Crystals that contain carbon: effective hole mass, effective electron mass and band gap

Below are effective hole mass, effective electron mass and band gap for 8 crystals that contain carbon. All values come from HISS calculations run in the unnamed code. The calculations start from structures that had already been relaxed with HSE06+D3.

| crystal | structure | hole mass (mₑ) | electron mass (mₑ) | band gap (eV) |
|---|---|---|---|---|
| H3C4S2NO | P-1 | 0.9 | 1.10 | 2.286 |
| H4SeCN2 | Pmc2_1 | 1.1 | 1.60 | 4.462 |
| H4SeC7 | Pbca | 1.6 | 2.47 | 3.625 |
| TeH27C17 | P-1 | 1.7 | 3.87 | 2.962 |
| SeCO | R3m | 2.6 | 1.32 | 5.727 |
| H4CSN2 | P2_1/c | 2.8 | 1.08 | 6.088 |
| CO2 | Cmce | 2.9 | 0.71 | 9.327 |
| H4CN2O | P-42_1m | 4.6 | 0.80 | 7.485 |

- Crystals with larger effective hole masses mostly have larger band gaps as well.
- TeH27C17 and H4SeCN2 go against this. TeH27C17 has the larger effective hole mass (1.7 mₑ against 1.1 mₑ), yet its band gap, 2.962 eV, is smaller than that of H4SeCN2, 4.462 eV.
- The largest band gap belongs to CO2 with 9.327 eV, the smallest band gap to H3C4S2NO with 2.286 eV.